For 6 crystals of space group Immm, the band gaps are given in the following table. The values were obtained from calculations with LDA in SIESTA. Before these calculations, the crystal structures had been relaxed with PBEsol. No calculation is needed for the mean atomic mass, since it follows from the formula of each crystal.

```
crystal,mean atomic mass (u),band gap (eV)
Sc3Ti2N3O4,28.05,0.3
YSc2N3,36.81,0.0
Sc3Zr2N3O4,35.28,0.2
Si3GeO8,23.74,3.7
CoWMo2Si8,54.95,0.0
Sc3Hf2N3O4,49.82,0.2
```

As a rule, crystals with a larger band gap are seen to have a lower mean atomic mass, although there are exceptions. Not all crystals follow the trend, as Sc3Hf2N3O4 and YSc2N3 show. The band gap is larger for Sc3Hf2N3O4 (0.2 eV versus 0.0 eV), but the mean atomic mass of Sc3Hf2N3O4, 49.82 u, is higher than that of YSc2N3, 36.81 u.

Measured band gaps are usually larger than those calculated with LDA.